For 10 crystals with the Heusler structure I calculated the elastic constant C12, lattice parameter a, density and elastic constant C11 with MACE-MPA-0, using MACE 0.3.16, and the following table sets out the results.

```
crystal  C12 (GPa)   a (Å)  density (g/cm³)  C11 (GPa)
Al2CoCu        148  5.7912              6.0        203
VMn2Al         129  5.7957              6.4        275
Al2CoPt        177  5.9424              9.7        201
Ni2AgGe        144  5.9799              9.3        139
NbAl2Ni        124  6.0850              6.1        192
AlOs2Mo        327  6.1035             14.7        438
AlRu2Mo        250  6.1143              9.4        315
AlCoAg2        124  6.2431              8.2        118
LiMg2Ga         29  6.6643              2.8         39
TmInAg2         68  6.9487              9.9         94
```

As a rough rule, the higher the elastic constant C11, the higher the elastic constant C12, with some exceptions. Not every pair fits. For VMn2Al and Al2CoPt the elastic constant C11 is 275 GPa and 201 GPa, the elastic constant C12 129 GPa and 177 GPa, so VMn2Al has the lower elastic constant C12 in spite of its higher elastic constant C11. The 7 crystals that contain aluminium have a mean elastic constant C11 of 249 GPa, the others one of 91 GPa.